For 8 films with (100) faces, the table gives the mean nearest-neighbour distance, density of states near the Fermi level and net spin moment per atom as calculated with PBE in VASP.

| crystal | crystal structure | film | mean nearest-neighbour distance (Å) | DOS within 0.2 eV of the Fermi level (states/eV per atom) | net moment per atom (μB) |
|---|---|---|---|---|---|
| SmPtSi3(100) | I4mm | 4.3 Å | 2.576 | 1.801 | 1.1 |
| MnFeNi2(100) | I-4m2 | 7.1 Å | 2.455 | 0.995 | 1.9 |
| Co3Ag(100) | I4/mmm | 3.7 Å | 2.455 | 1.117 | 1.3 |
| CoNiPd(100) | I4mm | 5.3 Å | 2.417 | 1.311 | 1.0 |
| MoO2(100) | P4_2/mnm | 11.7 Å | 1.978 | 0.384 | 0.6 |
| VWO4(100) | Cmmm | 10.0 Å | 1.905 | 0.420 | 0.3 |
| VMnO4(100) | – | 10 Å, O at the surface | 1.851 | 0.211 | 0.7 |
| TiVO4(100) | I-4m2 | 3.8 Å | 1.819 | 0.570 | 0.1 |

A higher density of states near the Fermi level tends to go with a larger mean nearest-neighbour distance. Not all crystals follow this. TiVO4(100) has a higher density of states near the Fermi level than MoO2(100) (0.570 states/eV per atom against 0.384 states/eV per atom) but a smaller mean nearest-neighbour distance (1.819 Å against 1.978 Å). The 4 crystals that contain oxygen have a mean density of states near the Fermi level of 0.396 states/eV per atom, the others one of 1.306 states/eV per atom. SmPtSi3(100) tops the table in density of states near the Fermi level with 1.801 states/eV per atom, while VMnO4(100) is at the bottom with 0.211 states/eV per atom.